Point defects in crystals that contain lead: maximum shift of a host atom, maximum gap near the Fermi level and defect formation energy

Below are calculated values of the maximum shift of a host atom, maximum gap near the Fermi level and defect formation energy for 9 point defects in crystals that contain lead. The method throughout was rVV10, run in the unnamed plane-wave code.

| crystal | crystal structure | defect | max. shift of a host atom (Å) | max. gap near the Fermi level (eV) | defect formation energy (eV) |
|---|---|---|---|---|---|
| PbSb4Te7 | P-3m1 | Sb vacancy (site 2 of 2), cell of 35 atoms | 0.22 | 0.25 | 1.8 |
| Ge2SnPbSe4 | Pm | Ge vacancy (site 1 of 2), cell of 31 atoms | 0.39 | 0.47 | 1.5 |
| SnPbO2 | Pmm2 | Pb vacancy (site 1 of 2), cell of 23 atoms | 0.34 | 0.60 | 2.9 |
| CdPbPF | P4/nmm | Cd-on-Pb antisite, cell of 32 atoms | 0.14 | 0.26 | 0.8 |
| CdPbSeS | R3m | Pb vacancy, cell of 27 atoms | 0.43 | 1.15 | 2.3 |
| PbBr2 | P3m1 | Pb interstitial, cell of 37 atoms | 1.18 | 1.61 | 5.0 |
| PbO | Pbcm | O vacancy, cell of 31 atoms | 0.27 | 0.98 | 0.9 |
| PbBi2Te4 | R-3m | H interstitial, cell of 29 atoms | 0.18 | 0.50 | 1.2 |
| PbSnS2 | Amm2 | S vacancy (5-fold site), cell of 23 atoms | 0.44 | 0.40 | 2.2 |

Where the maximum shift of a host atom is larger, the defect formation energy is mostly higher as well, though not in every case. Compare the S vacancy in PbSnS2 and the Pb vacancy in SnPbO2. Although the S vacancy in PbSnS2 has the larger maximum shift of a host atom (0.44 Å, with 0.34 Å for the Pb vacancy in SnPbO2), its defect formation energy is lower, at 2.2 eV against 2.9 eV. For maximum shift of a host atom, the extremes are the Pb interstitial in PbBr2 at 1.18 Å and the Cd-on-Pb antisite in CdPbPF at 0.14 Å, the former being the largest and the latter the smallest in the set. Neutral defects throughout. The energies assume atoms are exchanged with the pure elements.